Table of maximum gap near the Fermi level, substitution energy and change in volume per atom for point defects in crystals that contain cadmium

For 20 point defects in crystals that contain cadmium, the table gives the maximum gap near the Fermi level, substitution energy and change in volume per atom as calculated with PBE in VASP.

<table>
<tr><th>crystal</th><th>crystal structure</th><th>defect</th><th>max. gap near the Fermi level (eV)</th><th>substitution energy (eV)</th><th>change in volume (%)</th></tr>
<tr><td>MgCdSn2O6</td><td>R3</td><td>Cu-doped, cell of 40 atoms</td><td>0.589</td><td>5.33</td><td>0.2</td></tr>
<tr><td>ZrCd2O4</td><td>spinel</td><td>N-doped, cell of 28 atoms</td><td>1.404</td><td>4.99</td><td>0.3</td></tr>
<tr><td>Mg3Zn2CdO6</td><td>P3m1</td><td>N-doped, cell of 36 atoms</td><td>1.038</td><td>4.41</td><td>-0.3</td></tr>
<tr><td>Ga2CdO4</td><td>spinel</td><td>Zn-doped, cell of 28 atoms</td><td>1.147</td><td>2.70</td><td>0.6</td></tr>
<tr><td>AlGaCdS4</td><td>P2</td><td>Bi-doped, cell of 28 atoms</td><td>1.277</td><td>2.32</td><td>3.5</td></tr>
<tr><td>Lu2CdS4</td><td>spinel</td><td>Bi-doped, cell of 28 atoms</td><td>1.491</td><td>1.95</td><td>2.1</td></tr>
<tr><td>CdTe</td><td>zinc blende</td><td>P-doped, cell of 32 atoms</td><td>0.614</td><td>1.50</td><td>-2.2</td></tr>
<tr><td>CaCdF4</td><td>P4/mmm</td><td>Na-doped, cell of 24 atoms</td><td>4.637</td><td>1.34</td><td>0.3</td></tr>
<tr><td>ZnCd2S3</td><td>P3m1</td><td>Hg-doped, cell of 24 atoms</td><td>0.997</td><td>1.05</td><td>0.3</td></tr>
<tr><td>CdHgTeS</td><td>P2</td><td>Sb-doped, cell of 24 atoms</td><td>0.365</td><td>0.97</td><td>-0.8</td></tr>
<tr><td>CdCu2GeS4</td><td>Pmn2_1</td><td>Te-doped, cell of 32 atoms</td><td>0.238</td><td>0.86</td><td>2.5</td></tr>
<tr><td>CdSiAs2</td><td>I-42d</td><td>Cu-doped, cell of 32 atoms</td><td>0.420</td><td>0.84</td><td>-1.9</td></tr>
<tr><td>Cd2TeSe</td><td>P-4m2</td><td>I-doped, cell of 32 atoms</td><td>0.441</td><td>0.63</td><td>2.8</td></tr>
<tr><td>MgZn4CdO6</td><td>P3m1</td><td>In-doped, cell of 36 atoms</td><td>0.254</td><td>0.34</td><td>2.1</td></tr>
<tr><td>CdS</td><td>I-4m2</td><td>Cl-doped, −0.5% biaxial strain in the (001) plane, cell of 32 atoms</td><td>0.979</td><td>0.30</td><td>1.6</td></tr>
<tr><td>Cd4Se3S</td><td>P-43m</td><td>Br-doped, cell of 32 atoms</td><td>0.575</td><td>0.27</td><td>2.9</td></tr>
<tr><td>CdZnS2</td><td>P-4m2</td><td>Al-doped, cell of 32 atoms</td><td>1.395</td><td>0.05</td><td>-0.2</td></tr>
<tr><td>Cd5Te4Se</td><td>Cm</td><td>S-doped, cell of 30 atoms</td><td>0.476</td><td>-0.21</td><td>-2.2</td></tr>
<tr><td>ZnCd2Te3</td><td>P3m1</td><td>Mg-doped, cell of 24 atoms</td><td>0.712</td><td>-0.91</td><td>1.2</td></tr>
<tr><td>CdSiO3</td><td>R32</td><td>Zn-doped, cell of 40 atoms</td><td>1.664</td><td>-1.17</td><td>-1.1</td></tr>
</table>

Of all the crystals listed, Cu-doped MgCdSn2O6 has the highest substitution energy (5.33 eV) and Zn-doped CdSiO3 the lowest (-1.17 eV). For these crystals, the maximum gap near the Fermi level does not follow the substitution energy in any clear way. The 3 crystals that contain magnesium have a mean substitution energy of 3.36 eV. For the others, the mean is 1.03 eV. The defects are neutral, and their energies are for atoms exchanged with the pure elements.